Computed values of density of states near the Fermi level and degree of spin polarisation near the Fermi level in crystals that contain sulfur

FLEUR MaX-R8.1 was used with PBE to calculate density of states near the Fermi level and degree of spin polarisation near the Fermi level. The calculations cover 6 crystals that contain sulfur. The table below gives the results. The crystal structures were relaxed beforehand with PBE+D3(BJ). Mean atomic masses are taken from the chemical formulas. They are not outputs of the calculations.

```
crystal   structure  DOS within 0.2 eV of the Fermi level (states/eV per atom)  mean atomic mass (u)  degree of spin polarisation (%)
HfVS4          P2/m                                                       0.46                 59.61                            85.30
VMoS4         P-6m2                                                       0.32                 45.86                            35.50
VMoSe3S        P3m1                                                       0.33                 69.31                            42.00
NbReS4        P-6m2                                                       0.71                 67.89                            10.83
NiPS3          C2/m                                                       0.27                 37.17                             1.93
ReMoSeS3       P3m1                                                       0.60                 76.22                             2.38
```

In this table, the degree of spin polarisation near the Fermi level and the density of states near the Fermi level show no clear relation. The degree of spin polarisation near the Fermi level is highest for HfVS4 (85.30 %) and lowest for NiPS3 (1.93 %). Of the crystals in the table, 3 contain vanadium. Their mean degree of spin polarisation near the Fermi level is 54.27 %. For the rest the mean is 5.05 %.